Crystals of the CdI2 type: maximum atomic spin moment and Fermi velocity

Listed below are 10 crystals of the CdI2 type, each with its maximum atomic spin moment and Fermi velocity, all calculated with LDA (VWN) as implemented in FLEUR. Relaxation of the crystal structures was carried out in advance with PBEsol.

| crystal | max. spin moment of an atom (μB) | mean Fermi velocity (×10⁵ m/s) |
|---|---|---|
| Fe2Ni | 2.2 | 2.4 |
| Ni2Pd | 0.7 | 2.5 |
| Fe2Pd | 2.7 | 2.6 |
| Fe2Pt | 2.7 | 2.6 |
| Ni2Pt | 0.7 | 2.8 |
| MnFe2 | 0.0 | 2.9 |
| CoNi2 | 1.6 | 3.1 |
| Co2Ir | 1.6 | 3.2 |
| FeNi2 | 2.3 | 3.2 |
| Co2Pd | 1.8 | 3.8 |

Within this set, the highest Fermi velocity belongs to Co2Pd (3.8 ×10⁵ m/s), while the lowest Fermi velocity is found for Fe2Ni (2.4 ×10⁵ m/s). In these data, knowledge of the Fermi velocity gives little indication of the maximum atomic spin moment. Separating out the 3 crystals that contain cobalt gives a mean Fermi velocity of 3.4 ×10⁵ m/s for this group and 2.7 ×10⁵ m/s for the others.